### Density, formation energy and mean nearest-neighbour distance in crystals that contain tantalum

This table covers 8 crystals that contain tantalum. It gives their density, formation energy and mean nearest-neighbour distance, calculated with optB88-vdW. The program was VASP. Mean atomic mass comes from the chemical formula alone, not from the calculations.

```
crystal            density (g/cm³)  formation energy (eV/atom)  mean atomic mass (u)  mean nearest-neighbour distance (Å)
TiTaW2 (Pmmm)               14.991                     -0.0331                 149.1                                 2.76
Ta4CoP (P4/mcc)             14.347                     -0.4385                 135.6                                 2.55
Hf3TaN4 (P4/mmm)            14.024                     -1.7319                  96.6                                 2.23
Hf2Ta3C5 (R-3m)             13.584                     -0.8724                  96.0                                 2.26
Ta3B2C (Amm2)               13.124                     -0.3638                  96.1                                 1.97
Ta3Mo5 (Im-3m)              12.838                     -0.1579                 127.8                                 2.78
TaW2Si3Ge3 (I4mm)           10.389                     -0.0498                  94.5                                 2.68
LuTa2InO8 (P2)               8.605                     -3.0901                  65.0                                 1.98
```

TiTaW2 has the highest density in the table, 14.991 g/cm³. LuTa2InO8 has the lowest density, 8.605 g/cm³. There is a positive tendency. Where the density is higher, the mean atomic mass is mostly higher too.

Not every pair fits. For Hf2Ta3C5 the density is 13.584 g/cm³ and the mean atomic mass is 96.0 u. For Ta3Mo5 they are 12.838 g/cm³ and 127.8 u. The mean atomic mass of Hf2Ta3C5 is lower, although its density is higher. Ta3Mo5 is less dense than Hf2Ta3C5 because its atoms take up more room. The volumes per atom are 16.53 Å³ and 11.73 Å³. This more than offsets the heavier atoms of Ta3Mo5.